Calculations with PBE in VASP supply the minimum optical phonon frequency and lattice parameter a of the 18 crystals of space group P3m1 that contain nitrogen shown below.

| crystal | min. optical phonon at Γ (cm⁻¹) | a (Å) |
|---|---|---|
| In3SbAsN | 31 | 4.17 |
| CdGeBiN | 49 | 4.03 |
| Al3SbPN | 56 | 3.72 |
| Al2Ga2PN3 | 77 | 3.32 |
| CdGeN2 | 83 | 3.33 |
| Sc2AlInN4 | 84 | 3.45 |
| Ga2InN3 | 84 | 3.34 |
| AlInB2N4 | 85 | 2.96 |
| Y3GaN4 | 85 | 3.76 |
| Ga2PN | 91 | 3.55 |
| Al3InN4 | 94 | 3.23 |
| ZnGeN2 | 118 | 3.21 |
| Al3PN2 | 119 | 3.32 |
| AlGa2N3 | 122 | 3.19 |
| AlGaB2N4 | 135 | 2.89 |
| Al2GaN3 | 146 | 3.15 |
| HfNbCN | 158 | 3.08 |
| GaBPN | 159 | 3.21 |

The lattice parameter a ranges from 2.89 Å for AlGaB2N4 to 4.17 Å for In3SbAsN. In general, a larger lattice parameter a is accompanied by a lower minimum optical phonon frequency, though the relation is not strict. An exception is found in Y3GaN4 and Al2Ga2PN3. The lattice parameter a of Y3GaN4 is larger (3.76 Å against 3.32 Å), but its minimum optical phonon frequency, at 85 cm⁻¹, is higher than that of Al2Ga2PN3, at 77 cm⁻¹. A mean lattice parameter a of 3.02 Å is found for the 3 crystals that contain boron, and one of 3.46 Å for all other crystals in the table.